# Crystals of three elements: volume per atom and bulk modulus

For 20 crystals of three elements, the volume per atom and bulk modulus were calculated at the PET-OMat-S level in UPET. The results are tabulated below.

```
crystal,volume per atom (Å³),bulk modulus (GPa)
MgMnO2 (P3m1),13.25,107
ZnSnTe2 (R-3m),28.04,44
Mn2SiO4 (spinel),10.86,161
VMoN2 (P-6m2),9.42,347
MgSiO3 (R3c),8.63,214
Si5SnC6 (P31m),11.33,192
MnFe2Si (Heusler),10.85,272
TaNbN2 (Pmm2),11.03,331
MgCoO2 (Pmc2_1),12.27,121
B6Sb5P (P3m1),17.24,105
TiAl3Ni4 (Im-3m),12.44,156
ZnGeH6 (Imma),12.82,27
V3Cr2N5 (C2/m),8.76,263
Li3NbS4 (P-43m),28.20,11
AlCoNi2 (R3m),11.54,163
YV3O6 (R3),11.54,173
Mn2FeCo5 (C2/m),11.48,162
NaSrP (P4/nmm),33.26,23
Hf3WSi8 (Amm2),15.85,132
AlIn5P6 (Pmm2),25.37,62
```

The upper end of the bulk modulus range was 347 GPa, for VMoN2. The lower end was 11 GPa, for Li3NbS4. As a rule, where the bulk modulus was higher, the volume per atom was smaller. The trend did not hold for TaNbN2 compared with MgSiO3. Although TaNbN2 had the higher bulk modulus (331 GPa versus 214 GPa), its volume per atom (11.03 Å³) was larger than that of MgSiO3 (8.63 Å³). The mean bulk modulus was 314 GPa among the 3 crystals that contain nitrogen and 125 GPa among the rest.